**Calculated density of states near the Fermi level and mean nearest-neighbour distance for single layers that contain selenium**

We calculated the density of states near the Fermi level and mean nearest-neighbour distance of 7 single layers that contain selenium with PBEsol, using VASP. The table collects the results.

\begin{tabular}{lrr}
\hline
crystal & DOS within 0.2 eV of the Fermi level (states/eV per atom) & mean nearest-neighbour distance (Å) \\
\hline
Ta2PdSeS5 & 0.1 & 2.40 \\
LiGaSeS & 1.1 & 2.44 \\
MoSe2 & 0.4 & 2.52 \\
Ta2PdSe6 & 0.2 & 2.52 \\
GaAgTeSe & 0.9 & 2.54 \\
NaGaSeS & 1.4 & 2.57 \\
KGaSeS & 1.2 & 2.74 \\
\hline
\end{tabular}

Crystals with a larger mean nearest-neighbour distance mostly have a higher density of states near the Fermi level too. LiGaSeS and MoSe2 are one counterexample. The mean nearest-neighbour distance of MoSe2 (2.52 Å) is larger than that of LiGaSeS (2.44 Å), but the density of states near the Fermi level of MoSe2 (0.4 states/eV per atom) is lower than that of LiGaSeS (1.1 states/eV per atom). If we group by whether the crystals contain gallium, the 4 that do average 1.1 states/eV per atom in density of states near the Fermi level, and the others 0.2 states/eV per atom. The density of states near the Fermi level ranges from 0.1 states/eV per atom for Ta2PdSeS5 up to 1.4 states/eV per atom for NaGaSeS.